The table below lists the substitution energy and density of states near the Fermi level of 9 vanadium-doped crystals, calculated with PBE in Quantum ESPRESSO.

| crystal | crystal structure | defect | substitution energy (eV) | DOS within 0.4 eV of the Fermi level (states/eV per atom) |
|---|---|---|---|---|
| TaNb3N4 | P-6m2 | V-doped, cell of 32 atoms | 0.304 | 0.1 |
| Ti2CN | R-3m | V-doped, cell of 28 atoms | 1.220 | 0.3 |
| TiAl5CoMo | P4/mmm | V-doped, cell of 32 atoms | 0.188 | 0.8 |
| TaNbC2 | P-6m2 | V-doped, cell of 36 atoms | 0.411 | 0.4 |
| ZrAl | WC type | V-doped, cell of 36 atoms | 0.567 | 1.0 |
| TaNb3C3 | R3m | V-doped, cell of 28 atoms | 0.383 | 0.4 |
| TiAl4Cu | P4/nmm | V-doped, cell of 24 atoms | 0.441 | 0.7 |
| ZrHfTiN3 | P3m1 | V-doped, cell of 24 atoms | 1.600 | 0.4 |
| ZrW2 | cubic Laves | V-doped, cell of 24 atoms | 0.094 | 0.5 |

In terms of substitution energy, the extremes are V-doped ZrHfTiN3 (1.600 eV) and V-doped ZrW2 (0.094 eV). Sorting by density of states near the Fermi level does not bring the substitution energy into any recognisable order. The mean substitution energy is 1.041 eV among the 3 crystals that contain nitrogen and 0.347 eV among the rest.

Defect energies are given for neutral defects, with atoms exchanged with the pure elements.